For 12 crystals of space group I4_1/a that contain oxygen, the band gaps were obtained from r2SCAN calculations carried out with VASP 6.6.1, and the results are collected in the following table. The atomic positions and cell shapes had been optimized beforehand with PBEsol. The mean atomic mass given in the table is derived from the composition rather than from the calculations.

| crystal | band gap (eV) | mean atomic mass (u) |
|---|---|---|
| AgO | 0.22 | 62 |
| KBrO4 | 3.55 | 30 |
| KClO4 | 6.18 | 23 |
| HfGeO4 | 4.96 | 53 |
| ZrGeO4 | 4.52 | 38 |
| NaReO4 | 3.94 | 46 |
| KIO4 | 2.61 | 38 |
| HfTiO4 | 3.61 | 48 |
| ZnCu2O4 | 0.20 | 37 |
| ZnNi2O4 | 0.00 | 35 |
| WPbO4 | 3.42 | 76 |
| TiGeO4 | 3.04 | 31 |

The band gap is largest for KClO4, with 6.18 eV, and smallest for ZnNi2O4, with 0.00 eV. No clear relation between the band gap and the mean atomic mass appears in this table.